Using VASP, the minimum direct gap and mean nearest-neighbour distance of the 12 crystals that contain niobium collected in this table were computed with revTPSS. Unlike the other columns, the mean atomic mass comes from the formula alone, not from the calculations.

\begin{tabular}{lrrrr}
\hline
crystal & structure & minimum direct gap (eV) & mean nearest-neighbour distance (Å) & mean atomic mass (u) \\
\hline
K3NbO8 & I-42m & 2.92 & 1.8619 & 28.2 \\
NbAlO4 & P-4m2 & 2.30 & 1.9081 & 30.6 \\
LiNbO3 & R-3 & 3.82 & 1.9535 & 29.6 \\
ScNbO4 & P-4m2 & 2.19 & 2.0242 & 33.6 \\
Sr2NbAlO6 & I4/m & 2.87 & 2.0886 & 39.1 \\
K2TaNbO6 & P4mm & 2.46 & 2.1183 & 44.8 \\
LaNbO4 & P-4m2 & 2.09 & 2.1655 & 49.3 \\
Sr2NbBiO6 & I4/m & 1.97 & 2.1678 & 57.3 \\
Li2NbBiO6 & Fm-3m & 0.96 & 2.1728 & 41.2 \\
NbCu3S4 & P-43m & 2.10 & 2.3396 & 51.5 \\
Na3NbS4 & I-43m & 1.91 & 2.5281 & 36.3 \\
NbTl3Se4 & I-43m & 1.97 & 2.7183 & 127.7 \\
\hline
\end{tabular}

There is a general tendency for the mean nearest-neighbour distance to be smaller where the minimum direct gap is larger. This does not hold for NbTl3Se4 compared with Li2NbBiO6. With a larger minimum direct gap, 1.97 eV versus 0.96 eV, NbTl3Se4 nonetheless has a larger mean nearest-neighbour distance, 2.7183 Å versus 2.1728 Å. Another exception concerns Sr2NbAlO6 and NbAlO4: Sr2NbAlO6 has the larger minimum direct gap of the two (2.87 eV versus 2.30 eV), yet its mean nearest-neighbour distance (2.0886 Å) is larger than that of NbAlO4 (1.9081 Å). Of all entries, Li2NbBiO6 has the smallest minimum direct gap at 0.96 eV, whereas LiNbO3 reaches 3.82 eV, the largest minimum direct gap listed.